The following values of band gaps for 13 crystals that contain oxygen are calculated, not measured. The calculations used LDA as implemented in GPAW 26.7.0. These calculations start from structures that had already been relaxed with r2SCAN. No calculation is needed for the mean atomic mass, which is determined by the formula.

```
crystal,mean atomic mass (u),band gap (eV)
SiO2 (P6_3/mmc),20.0,6.580
SiGeO4 (P6_3),27.5,4.321
SiGeO4 (Pc),27.5,4.302
NbAlO4 (I-4m2),30.6,1.691
Sc2ZnGeO6 (P-6m2),32.4,0.353
Nb2O5 (Pbam),38.0,2.562
LuSc2AlO6 (P-6m2),38.8,3.421
HfSiGeSnO8 (I-4),43.8,2.538
TiWO4 (Pc),49.3,0.000
ZnCdO2 (Cm),52.4,0.000
NaSn2BiO6 (P4mm),56.5,1.170
IrO2 (fluorite),74.7,0.000
Ba2PbO4 (Pbam),78.0,1.176
```

Among the 4 crystals that contain silicon, the band gap averages 4.435 eV. Among the remaining crystals it averages 1.153 eV. Where the mean atomic mass is higher, the band gap is usually smaller, although the relation is not strict. Ba2PbO4 and TiWO4 run against this trend. The mean atomic mass of Ba2PbO4 is higher (78.0 u versus 49.3 u), while its band gap is larger (1.176 eV versus 0.000 eV).

The band gaps here come from LDA, which usually underestimates them compared with measurement.